Data for crystals of three elements: band gaps

The table below lists the band gaps of 6 crystals of three elements, as calculated with PBEsol in FLEUR. All calculations were performed on structures previously relaxed with HSE06. Unlike the other columns, the mean atomic mass was not calculated but derived from the formula.

<table>
<tr><th>crystal</th><th>structure</th><th>band gap (eV)</th><th>mean atomic mass (u)</th></tr>
<tr><td>SrTiO3</td><td>I4/mcm</td><td>1.87</td><td>36.70</td></tr>
<tr><td>NbInO4</td><td>P2/c</td><td>3.26</td><td>45.29</td></tr>
<tr><td>KTaO3</td><td>Cmmm</td><td>2.19</td><td>53.61</td></tr>
<tr><td>KTaO3</td><td>R-3</td><td>4.57</td><td>53.61</td></tr>
<tr><td>Ba2Sn3O8</td><td>C2/m</td><td>2.28</td><td>58.37</td></tr>
<tr><td>ScAuO2</td><td>R-3m</td><td>1.86</td><td>68.48</td></tr>
</table>

In this set, the band gap is largest for KTaO3 (R-3) and smallest for ScAuO2, with values of 4.57 eV and 1.86 eV. Within this table, the band gap gives no clear indication of the mean atomic mass. A similar band gap does not imply a similar mean atomic mass: SrTiO3 and ScAuO2, at 1.87 eV and 1.86 eV, have a mean atomic mass of 36.70 u and 68.48 u respectively.